Computed band gaps for crystals of four elements

The following table gives calculated band gaps for 9 crystals of four elements. The calculations used rVV10+U and were carried out in VASP 6.6.1. Keep in mind that the geometries come from an earlier relaxation with PBEsol. The mean atomic mass is listed for reference only. It is taken from the formula and was not calculated.

| crystal | mean atomic mass (u) | band gap (eV) |
|---|---|---|
| Ba2SrPb3O9 (Pm) | 75 | 0.000 |
| Sr2MnPbO6 (P-3m1) | 53 | 1.135 |
| Sr2MnSnO6 (P-3m1) | 44 | 2.349 |
| Ba2SrTi3O9 (Pm) | 43 | 2.570 |
| NaLaTi2O6 (P4/mmm) | 35 | 2.593 |
| TiSiN2O (Cc) | 24 | 2.677 |
| CaCoSi2O6 (C2/c) | 25 | 3.633 |
| ZrHf2TiO8 (I-4) | 52 | 3.752 |
| CaZnSi2O6 (C2/c) | 26 | 4.433 |

- The largest band gap in the table belongs to CaZnSi2O6, and the smallest band gap belongs to Ba2SrPb3O9.
- In most rows, a higher mean atomic mass is paired with a smaller band gap. Treat this as a tendency, not a rule.
- ZrHf2TiO8 and NaLaTi2O6 go against this tendency. The mean atomic mass of ZrHf2TiO8 (52 u) is higher than that of NaLaTi2O6 (35 u), yet its band gap (3.752 eV) is larger than the band gap of NaLaTi2O6 (2.593 eV).
- CaZnSi2O6 and TiSiN2O are a further exception. The mean atomic mass is higher for CaZnSi2O6 (26 u) than for TiSiN2O (24 u), but the band gap does not follow, since 4.433 eV for CaZnSi2O6 is larger than 2.677 eV for TiSiN2O.
- For the 4 crystals that contain strontium, the mean band gap comes to 1.514 eV. For all others it comes to 3.418 eV.

These results do not establish that each crystal can be made. Some of them exist only as calculated structures.